Calculated values of estimated Vickers hardness and transverse speed of sound are given below for 12 crystals of space group P-43m. All were obtained with PBEsol using VASP 6.6.1.

\begin{tabular}{lrr}
\hline
crystal & estimated Vickers hardness (GPa) & transverse speed of sound (km/s) \\
\hline
In4Sb3As & 3.1 & 1.90 \\
SiSn7 & 3.7 & 2.11 \\
In4P3N & 4.9 & 2.50 \\
In4PN3 & 6.3 & 2.58 \\
Si4GeSn3 & 6.2 & 3.04 \\
Si5Sn3 & 6.3 & 3.19 \\
Al4As3N & 6.9 & 3.47 \\
Al3BAs4 & 7.3 & 3.49 \\
Si4Ge3Sn & 7.6 & 3.50 \\
Ga4P3N & 8.7 & 3.57 \\
Al4PN3 & 12.4 & 5.25 \\
Si5C3 & 17.3 & 6.24 \\
\hline
\end{tabular}

Among the crystals listed, Si5C3 has the highest transverse speed of sound, at 6.24 km/s, and In4Sb3As the lowest, at 1.90 km/s. Crystals with a higher transverse speed of sound tend to have a higher estimated Vickers hardness as well.

Against this trend, the estimated Vickers hardness of Si4GeSn3 (6.2 GPa) is lower than that of In4PN3 (6.3 GPa), even though the transverse speed of sound of Si4GeSn3 (3.04 km/s) is higher than that of In4PN3 (2.58 km/s). For the 3 crystals that contain indium, the transverse speed of sound averages 2.33 km/s, whereas the remaining crystals average 3.76 km/s.